Crystals that contain zinc: volume per atom and density

We calculate the volume per atom and density of 8 crystals that contain zinc with PET-MAD-S 1.6, using UPET 0.3.1, and collect the results in the table below. The mean atomic mass is fixed by the formula and needs no calculation.

\begin{tabular}{lrrrr}
\hline
crystal & structure & volume per atom (Å³) & mean atomic mass (u) & density (g/cm³) \\
\hline
MgZn2O3 & P-3m1 & 9.6 & 33.84 & 5.86 \\
Mg2ZnHgO4 & P4mm & 11.4 & 47.32 & 6.90 \\
ZnCdW2O8 & P2 & 11.7 & 56.12 & 7.93 \\
Lu6ZnGeC2 & P4/mmm & 20.2 & 121.19 & 9.96 \\
ZnCu2SnSe2S2 & P-4 & 21.5 & 66.66 & 5.16 \\
ZnHg3S4 & Amm2 & 24.3 & 99.42 & 6.78 \\
ZnHgTeS & Cm & 27.0 & 106.41 & 6.54 \\
ZnSn2Pb3Se6 & P4mm & 27.6 & 116.52 & 7.02 \\
\hline
\end{tabular}

A higher mean atomic mass largely goes together with a larger volume per atom, though not for every pair of crystals. Compared with ZnHg3S4, Lu6ZnGeC2 has a higher mean atomic mass (121.19 u against 99.42 u) but a smaller volume per atom (20.2 Å³ against 24.3 Å³), contrary to the trend. The 3 crystals that contain oxygen have a mean volume per atom of 10.9 Å³, and the others one of 24.1 Å³.